Listed below are 16 crystals that contain strontium with their band gap and effective electron mass. All values were calculated with PBE in Quantum ESPRESSO 7.5. Before these calculations, the structures were relaxed with PBEsol.

```
crystal                    band gap (eV)  electron mass (mₑ)
Sr2NbBiO6 (Pmm2)                    1.40               1.831
Sr2HfTiO6 (P4mm)                    2.68               0.682
Ba3SrF8 (Pm-3m)                     6.62               0.663
BaSrTi2O6 (Pmm2)                    1.90               0.597
BaSrTi2O6 (P4/mmm)                  1.85               0.574
SrTiO3 (cubic perovskite)           1.90               0.563
BaSr3F8 (Pm-3m)                     6.71               0.519
BaSrHf2O6 (P4/mmm)                  3.83               0.474
Sr2HfSnO6 (P4/mcc)                  3.64               0.455
BaSrPdO3 (Imm2)                     0.41               0.449
SrBiSbO6 (P312)                     1.81               0.448
SrCaO2 (Pnma)                       3.24               0.427
Sr2HfSnO6 (C2/m)                    4.23               0.399
SrBi2O6 (P-31m)                     1.37               0.392
Sr2HfSnO6 (P4/mbm)                  3.02               0.378
Sr2ZnN2 (I4/mmm)                    0.84               0.345
```

No clear relation between the band gap and the effective electron mass can be seen in this table. It cannot be concluded from these calculations that all of the crystals can be made. Some of them have so far existed only on paper.